## Computed gap between filled and empty levels and maximum atomic spin moment of selected point defects in crystals that contain chlorine

The gap between filled and empty levels and maximum atomic spin moment of 9 point defects in crystals that contain chlorine are given in the table below. None of these values is measured: each was calculated with r2SCAN in the unnamed code. Prior to the calculations reported here, each structure was relaxed with PBEsol.

```
crystal        crystal structure                                                                   defect  gap between filled and empty levels (eV)  max. spin moment of an atom (μB)
LuYCl6                         –                                        Te-doped, sheet, cell of 32 atoms                                      1.23                              0.52
KClO3                     P2_1/m                                              K vacancy, cell of 39 atoms                                      0.00                              0.05
Cs2AlAgCl6                 Fm-3m                                             Ag vacancy, cell of 39 atoms                                      0.00                              0.15
Na6MnCl8                   Fm-3m                                             Na vacancy, cell of 29 atoms                                      0.00                              4.01
K4Br3Cl                    Im-3m                                             Br vacancy, cell of 31 atoms                                      0.52                              0.02
Ag5PS4Cl2                   Amm2                                               Sb-doped, cell of 36 atoms                                      0.21                              0.16
K3I2Cl                      C2/m  Cl vacancy, +2.4% biaxial strain in the (11-20) plane, cell of 23 atoms                                      0.48                              0.02
MnH4Cl2O2                   C2/m                                               Al-doped, cell of 36 atoms                                      0.75                              3.93
Cs3Rb3IBr2Cl3               Cmm2    Cs vacancy (next to 2 Br, 4 Cl, 4 Cs, 2 I and 2 Rb), cell of 35 atoms                                      0.00                              0.18
```

I could not find a clear connection between the gap between filled and empty levels and the maximum atomic spin moment in these results.